# Elastic constant C13, volume per atom and Young's modulus of crystals of space group R3m: calculated values

The table lists the elastic constant C13, volume per atom and Young's modulus of 9 crystals of space group R3m, as calculated at the MACE-MPA-0+D3(BJ) level with MACE.

| crystal | C13 (GPa) | volume per atom (Å³) | Young's modulus (GPa) |
|---|---|---|---|
| ScAgPt3O8 | 101 | 12.5 | 85.18 |
| Mg2ZnCdO4 | 101 | 10.4 | 199.20 |
| Al5SbAs4 | 54 | 23.8 | 86.17 |
| Zn2Be3Cd2Se7 | 41 | 21.7 | 66.78 |
| In2Tl2CdAs4Se | 39 | 29.5 | 38.02 |
| Bi2Sb2Te5Se | 28 | 31.8 | 47.18 |
| Hg4Te3Se | 26 | 34.0 | 33.60 |
| InSbTe2Se | 21 | 29.0 | 36.15 |
| NbCu3Te3Se | 15 | 24.4 | 56.71 |

The largest volume per atom in the table is found for Hg4Te3Se (34.0 Å³), and the smallest for Mg2ZnCdO4 (10.4 Å³). The volume per atom and the Young's modulus are found to change in opposite directions in most cases. Bi2Sb2Te5Se goes against this: its volume per atom is larger than that of InSbTe2Se (31.8 Å³ against 29.0 Å³), yet its Young's modulus is higher (47.18 GPa against 36.15 GPa). A mean volume per atom of 28.4 Å³ is obtained for the 6 crystals that contain selenium, compared with 15.6 Å³ for the rest.